### Computed distance to the site's neighbours and maximum gap near the Fermi level of selected point defects in crystals that contain tin

For 14 point defects in crystals that contain tin, the distance to the site's neighbours and maximum gap near the Fermi level were calculated with VASP 6.6.1 at the PBEsol level and are given in the table.

```
crystal     crystal structure                      defect  mean distance to neighbours (Å)  max. gap near the Fermi level (eV)
HfSiSn2O8                Cmmm   N-doped, cell of 24 atoms                            1.868                               1.058
Si2GeSnO8                  Pm                      25% Al                            1.907                               2.327
Si5Sn                    Imm2   C-doped, cell of 30 atoms                            1.996                               0.284
Sr3Sn2O7                 Cmcm  Nb-doped, cell of 24 atoms                            2.012                               2.744
KLiSnN2                 P-4m2  Sb-doped, cell of 30 atoms                            2.060                               0.414
Sr2ZrSnO6                I4/m                     8.33% N                            2.099                               3.119
BaSnF6                    R-3  Bi-doped, cell of 32 atoms                            2.137                               3.190
HfGeSn2N4                  Cm                      25% Sb                            2.178                               1.096
SnSiO4                     P2                    8.33% Cl                            2.235                               1.716
Ga4SnO8                  C2/m                    6.25% Cl                            2.569                               1.672
Hf2CoAuSn2                R3m  Fe-doped, cell of 24 atoms                            2.609                               0.744
PtSn2Se5S                   –               25% In, sheet                            2.710                               0.800
MgZnSnSe4                 I-4  Na-doped, cell of 35 atoms                            2.779                               1.181
SnS2                 I4_1/amd  Ca-doped, cell of 24 atoms                            2.806                               0.886
```

A clear trend of the distance to the site's neighbours with the maximum gap near the Fermi level is not found for these crystals. The 6 crystals that contain oxygen have a mean maximum gap near the Fermi level of 2.106 eV. For the others, the mean is 1.074 eV. With 3.190 eV, Bi-doped BaSnF6 has the largest maximum gap near the Fermi level in the table, while C-doped Si5Sn has the smallest, 0.284 eV.